This table holds the maximum atomic spin moments for 13 crystals that contain selenium. None of it is measured: the numbers were computed with r2SCAN, using GPAW. We did not relax the structures again here. They come from an earlier relaxation with PBEsol. The mean atomic mass column is taken from the formula, not from any of the runs.

```
crystal	structure	mean atomic mass (u)	max. spin moment of an atom (μB)
MnZnCdSe3	Imm2	78.27	4.3
Al4FeHgSe8	F-43m	71.15	3.3
Mg2Mn3AlSe8	R-3m	62.30	3.9
KFeSe2	C2/c	63.22	3.2
Ba3Mn2Se8	R-3m	88.74	2.3
MnSe	rock salt	66.95	4.2
MnCd2Te2Se	Imm2	102.32	4.3
MnCu2SnSe4	I-42m	77.08	4.2
FeSbSe3	R3c	82.90	3.3
FeSe	R-3m	67.41	3.1
MnCdSe2	P3m1	81.32	4.3
MgMn3Se4	P-4m2	63.13	4.2
Ba2SrRuSe6	R-3	93.72	1.6
```

Plotting the mean atomic mass against the maximum atomic spin moment for this set gives no clear pattern. For the 8 entries that contain manganese, the mean maximum atomic spin moment comes to 4.0 μB. For all other entries it is 2.9 μB.

Keep in mind that these calculations say nothing about whether every one of these crystals can actually be made. Some exist only on paper.